**Comparison of crystals of space group Cmmm by formation energy and density of states near the Fermi level**

We calculated the formation energy and density of states near the Fermi level for 9 crystals of space group Cmmm using PBEsol in SIESTA 5.4.2, and the results are gathered in the table. The mean atomic mass column is derived from the formula and is not a computed property.

```
crystal,formation energy (eV/atom),DOS within 0.2 eV of the Fermi level (states/eV per atom),mean atomic mass (u)
Co2NiPt3,-0.082,1.1,127.0
HfV2Si3,-0.376,0.6,60.8
BiSbSe4,0.036,0.8,107.8
Hf3TiB4,-0.425,0.5,78.3
TaBiSe4,-0.319,0.2,117.6
Hf3TiSi4,-0.581,0.3,87.0
HfTi2Si3,-0.579,0.5,59.7
Fe2Ni2Pt3Rh,-0.161,0.8,114.7
ZrGe2O,-0.888,0.3,63.1
```

Looking down the table, you will see that a higher formation energy mostly comes with a higher density of states near the Fermi level, although not in every case. Compare HfTi2Si3 with TaBiSe4. The density of states near the Fermi level is 0.5 states/eV per atom for HfTi2Si3 and 0.2 states/eV per atom for TaBiSe4, so HfTi2Si3 has the higher density of states near the Fermi level. Even so, its formation energy is lower: -0.579 eV/atom against -0.319 eV/atom. The highest formation energy in the table belongs to BiSbSe4, at 0.036 eV/atom. At the other end, ZrGe2O has the lowest formation energy, at -0.888 eV/atom.